All 7 crystals that contain magnesium in the table were run with MS2 in VASP, and the columns give band gap and effective electron mass. For the structures themselves, a prior relaxation with r2SCAN was used.

```
crystal,band gap (eV),electron mass (mₑ)
Mg5ZnCdSe7 (Imm2),0.584,0.37
Mg5Cd2Se7 (Immm),0.686,0.35
Mg5Zn2Se7 (Immm),0.405,0.39
Mg4Te3Se (P-4m2),2.767,0.25
Mg6Te4SeS (C222),2.703,0.26
MgAl2Ga2CdO8 (Imm2),3.054,0.29
Mg2HgSe2S (Cmc2_1),2.001,0.22
```

Crystals with a larger band gap mostly have a smaller effective electron mass, though not in every case. MgAl2Ga2CdO8 goes against this: its band gap is larger than that of Mg2HgSe2S (3.054 eV against 2.001 eV), yet its effective electron mass is larger, 0.29 mₑ against 0.22 mₑ.